Unnamed-code calculations at the HSE06 level gave the elastic constant C33, Young's modulus, volume per atom and Poisson's ratio of 8 crystals that contain aluminium shown in the table.

```
crystal	C33 (GPa)	Young's modulus (GPa)	volume per atom (Å³)	Poisson's ratio
Al3Co4Si (R3)	387.3	284.6	11.3	0.26
Mn2Al (I4/mmm)	347.6	349.1	11.2	0.23
TiAlPt2 (P4/mmm)	301.3	233.1	14.6	0.32
TiAl5Rh (P4/mmm)	239.0	183.2	15.9	0.26
AlCu2 (I4/mmm)	195.6	118.9	12.7	0.34
TiAl (P4/mmm)	193.1	206.4	16.0	0.22
Zr3Al3NiCu2 (P-62m)	187.7	193.7	16.3	0.26
Al2CdTe4 (P-42m)	43.6	44.1	32.8	0.27
```

Of all crystals in the table, Al2CdTe4 has the largest volume per atom, at 32.8 Å³. Mn2Al has the smallest, at 11.2 Å³. A larger volume per atom usually goes together with a lower elastic constant C33 in this table. One exception is Al3Co4Si. Its volume per atom is larger than that of Mn2Al (11.3 Å³ against 11.2 Å³), but its elastic constant C33, 387.3 GPa, is higher than that of Mn2Al, 347.6 GPa.